Crystals that contain titanium, calculated volumes per atom

The following table contains calculated values of the volumes per atom for 7 crystals that contain titanium. The calculations were carried out in VASP 6.6.1 with PBE. The mean atomic mass in the table is not a result of the calculations but follows from the formula.

\begin{tabular}{lrr}
\hline
crystal & mean atomic mass (u) & volume per atom (Å³) \\
\hline
Mg3TiN3 (P6\_3/mmc) & 23.3 & 13.8 \\
Ti4H3 (I-43m) & 27.8 & 10.8 \\
TiCuF4 (P6/mmm) & 31.2 & 10.5 \\
TiMoSi4 (Amm2) & 42.7 & 14.2 \\
KTi3 (Cu3Au type) & 45.7 & 21.3 \\
Ti2Os (I4\_1/amd) & 95.3 & 17.4 \\
TiTa2 (P4/mmm) & 136.6 & 18.8 \\
\hline
\end{tabular}

The volume per atom ranges from 10.5 Å³ for TiCuF4 to 21.3 Å³ for KTi3. As a rule, the crystals with the larger volume per atom are also those with the higher mean atomic mass. An exception is found in Mg3TiN3 and TiCuF4: Mg3TiN3 has the larger volume per atom of the two (13.8 Å³ against 10.5 Å³), yet its mean atomic mass is lower than that of TiCuF4 (23.3 u against 31.2 u).